This table holds calculated values of the density, maximum zone-centre phonon frequency without LO shift and formation energy for 13 crystals that contain tellurium, obtained with rVV10 in the unnamed code. Unlike the other values, the mean atomic mass follows from the formula and requires no calculation.

```
crystal      structure  density (g/cm³)  max. phonon at Γ, no LO shift (cm⁻¹)  mean atomic mass (u)  formation energy (eV/atom)
PtSnTe4          P-3m1              7.7                                   151                   137                      -0.230
SnBiSbTe4          R3m              6.5                                   148                   137                      -0.213
Hf3TiTe8          R-3m              7.1                                   200                   134                      -0.709
Ca2Bi2Te5        P-3m1              5.8                                   189                   126                      -0.592
SbTeI             P3m1              5.6                                   167                   125                      -0.423
SiBiTe3            R-3              6.0                                   463                   124                      -0.160
W4Te5S3           P3m1              8.8                                   367                   122                      -0.258
In2TeSe            R3m              5.4                                   197                   109                      -0.373
BiTeS2              C2              5.4                                   280                   100                      -0.235
Cr2SiGeTe6          R3              5.6                                   381                    97                      -0.114
Sn2TeSeS2         P3m1              5.2                                   283                    85                      -0.163
Sc2GeTe2Se2        R3m              5.0                                   249                    82                      -1.069
TeH5C5N3           P-1              2.3                                  3336                    17                       0.049
```

Where the maximum zone-centre phonon frequency without LO shift is higher, the mean atomic mass is mostly lower. Compared with Sc2GeTe2Se2, SiBiTe3 has a higher maximum zone-centre phonon frequency without LO shift, 463 cm⁻¹ against 249 cm⁻¹, but a mean atomic mass that is higher, 124 u against 82 u. The maximum zone-centre phonon frequency without LO shift is highest for TeH5C5N3, at 3336 cm⁻¹, and lowest for SnBiSbTe4, at 148 cm⁻¹.